Crystals of three elements, calculated formation energy, minimum direct gap and mean nearest-neighbour distance

We calculated formation energy, minimum direct gap and mean nearest-neighbour distance for 17 crystals of three elements with rev-vdW-DF2, using VASP. The table gives the results.

```json
[
  {"crystal": "GeSnTe2", "structure": "P2_1/m", "formation energy (eV/atom)": -0.184, "minimum direct gap (eV)": 0.3, "mean nearest-neighbour distance (Å)": 2.9740},
  {"crystal": "Pb2TeSe", "structure": "C2/m", "formation energy (eV/atom)": -0.432, "minimum direct gap (eV)": 0.8, "mean nearest-neighbour distance (Å)": 2.9492},
  {"crystal": "Cd2Bi2Se5", "structure": "P-3m1", "formation energy (eV/atom)": -0.444, "minimum direct gap (eV)": 0.3, "mean nearest-neighbour distance (Å)": 2.8561},
  {"crystal": "ZrSnSe4", "structure": "P-3m1", "formation energy (eV/atom)": -0.851, "minimum direct gap (eV)": 0.8, "mean nearest-neighbour distance (Å)": 2.7185},
  {"crystal": "InGeTe3", "structure": "P-31m", "formation energy (eV/atom)": -0.163, "minimum direct gap (eV)": 0.5, "mean nearest-neighbour distance (Å)": 2.6581},
  {"crystal": "Sn5PbO6", "structure": "P4mm", "formation energy (eV/atom)": -1.415, "minimum direct gap (eV)": 1.5, "mean nearest-neighbour distance (Å)": 2.2489},
  {"crystal": "GaTlO2", "structure": "P4mm", "formation energy (eV/atom)": -1.071, "minimum direct gap (eV)": 1.4, "mean nearest-neighbour distance (Å)": 2.0680},
  {"crystal": "NbInF8", "structure": "Amm2", "formation energy (eV/atom)": -2.885, "minimum direct gap (eV)": 3.9, "mean nearest-neighbour distance (Å)": 1.9855},
  {"crystal": "GeSnO2", "structure": "Cmc2_1", "formation energy (eV/atom)": -1.261, "minimum direct gap (eV)": 2.1, "mean nearest-neighbour distance (Å)": 1.9842},
  {"crystal": "SiSnC2", "structure": "P-6m2", "formation energy (eV/atom)": 1.069, "minimum direct gap (eV)": 0.7, "mean nearest-neighbour distance (Å)": 1.9546},
  {"crystal": "AlBiO3", "structure": "P4mm", "formation energy (eV/atom)": -2.312, "minimum direct gap (eV)": 2.5, "mean nearest-neighbour distance (Å)": 1.9397},
  {"crystal": "ZnGeO2", "structure": "Cmc2_1", "formation energy (eV/atom)": -1.320, "minimum direct gap (eV)": 2.0, "mean nearest-neighbour distance (Å)": 1.9099},
  {"crystal": "WMoO6", "structure": "Amm2", "formation energy (eV/atom)": -2.141, "minimum direct gap (eV)": 0.9, "mean nearest-neighbour distance (Å)": 1.8119},
  {"crystal": "PdSeO3", "structure": "P2_1/m", "formation energy (eV/atom)": -0.717, "minimum direct gap (eV)": 1.3, "mean nearest-neighbour distance (Å)": 1.8100},
  {"crystal": "Cd2SO4", "structure": "P2/c", "formation energy (eV/atom)": -1.274, "minimum direct gap (eV)": 2.4, "mean nearest-neighbour distance (Å)": 1.7298},
  {"crystal": "B3AsN2", "structure": "R32", "formation energy (eV/atom)": -0.536, "minimum direct gap (eV)": 1.6, "mean nearest-neighbour distance (Å)": 1.5546},
  {"crystal": "B8PN7", "structure": "Fmm2", "formation energy (eV/atom)": -0.934, "minimum direct gap (eV)": 2.3, "mean nearest-neighbour distance (Å)": 1.4867}
]
```

The mean minimum direct gap is 0.5 eV for the 3 crystals that contain tellurium and 1.7 eV for the remainder. The minimum direct gap and the formation energy largely run against each other: a larger minimum direct gap usually comes with a lower formation energy. The trend does not hold for B8PN7 and WMoO6. With 2.3 eV against 0.9 eV, the minimum direct gap of B8PN7 is larger, while its formation energy, -0.934 eV/atom against -2.141 eV/atom, is higher.